This table holds the calculated mean nearest-neighbour distance and density of states near the Fermi level of 15 crystals of two elements. The calculations were done in VASP 6.6.1 at the optPBE-vdW level. The column with the mean atomic mass needs no calculation, since the formula alone determines it.

```
crystal   structure  mean atomic mass (u)  mean nearest-neighbour distance (Å)  DOS within 0.2 eV of the Fermi level (states/eV per atom)
Au3Pt         P-6m2                 196.5                                 2.89                                                        0.4
TaW           Fd-3m                 182.4                                 2.81                                                        0.7
Au3Sn      P6_3/mmc                 177.4                                 2.93                                                        0.3
Pt3Sn      P6_3/mmc                 176.0                                 2.88                                                        0.6
NbW           Fd-3m                 138.4                                 2.81                                                        0.7
IrGe           C2/m                 132.4                                 2.53                                                        0.4
HgO       CsCl type                 108.3                                 2.63                                                        0.6
WB         I4_1/amd                  97.3                                 2.12                                                        0.3
Ni3Pt    Cu3Au type                  92.8                                 2.59                                                        1.7
Ge3Sn         P-4m2                  84.1                                 2.58                                                        0.1
Cu2Ag        I4/mmm                  78.3                                 2.62                                                        0.3
SiSn           R-3m                  73.4                                 2.59                                                        0.2
MoB        I4_1/amd                  53.4                                 2.10                                                        0.3
Al3Ni2        P-3m1                  39.7                                 2.45                                                        0.3
NiSi2      fluorite                  38.3                                 2.37                                                        0.3
```

The largest mean nearest-neighbour distance in the table belongs to Au3Sn, with 2.93 Å, and the smallest to MoB, with 2.10 Å. Crystals with a larger mean nearest-neighbour distance mostly have a higher mean atomic mass as well. Cu2Ag and IrGe go against this tendency. With a mean nearest-neighbour distance of 2.62 Å, Cu2Ag is above IrGe (2.53 Å), while the mean atomic mass of Cu2Ag, 78.3 u, is lower than that of IrGe, 132.4 u.